This log entry collects the formation energy and net spin moment per atom of 14 crystals that contain niobium, calculated at the PBE level in VASP. The mean atomic mass follows from the formula alone and is not an output of the runs.

| crystal | structure | mean atomic mass (u) | formation energy (eV/atom) | net moment per atom (μB) |
|---|---|---|---|---|
| HfTi2NbO8 | C2/m | 41.3 | -3.03 | 0.1 |
| Ti2NbVO8 | Pmmm | 30.6 | -2.75 | 0.1 |
| NbV2O6 | P-3m1 | 32.3 | -2.23 | 0.3 |
| NbIr2RuO8 | Cmm2 | 58.9 | -1.33 | 0.0 |
| Nb4CrN5 | P-6m2 | 49.4 | -0.88 | 0.1 |
| TiNb4C2N3 | P-6m2 | 48.6 | -0.80 | 0.0 |
| NbFeS4 | Cmmm | 46.2 | -0.55 | 0.0 |
| NbV2Co4B7 | Cmcm | 36.2 | -0.54 | 0.1 |
| NbMnN | I4_1md | 54.0 | -0.44 | 0.5 |
| Nb3Cr3C | Fd-3m | 63.8 | -0.18 | 0.0 |
| Nb4Mn5Fe3 | Amm2 | 67.8 | -0.14 | 0.0 |
| Nb2MnFe | P4/mmm | 74.1 | -0.11 | 0.2 |
| Nb3Cr8Al | R3m | 60.1 | -0.07 | 0.0 |
| Nb2Mn4FeCo | P1 | 65.0 | 0.06 | 0.6 |

Set side by side, formation energy and mean atomic mass mostly move in the same direction, a higher formation energy going with a higher mean atomic mass. Not every pair follows the tendency. The formation energy of NbV2Co4B7 is higher than that of NbIr2RuO8 (-0.54 eV/atom versus -1.33 eV/atom), while its mean atomic mass of 36.2 u is lower than the 58.9 u of NbIr2RuO8. Those that contain oxygen, 4 in number, average a formation energy of -2.33 eV/atom. For the other crystals the mean is -0.36 eV/atom. The highest formation energy in the table belongs to Nb2Mn4FeCo (0.06 eV/atom), the lowest formation energy to HfTi2NbO8 (-3.03 eV/atom).

Caveat: calculations of this kind say nothing about whether each of these crystals can be made. Some exist only on paper.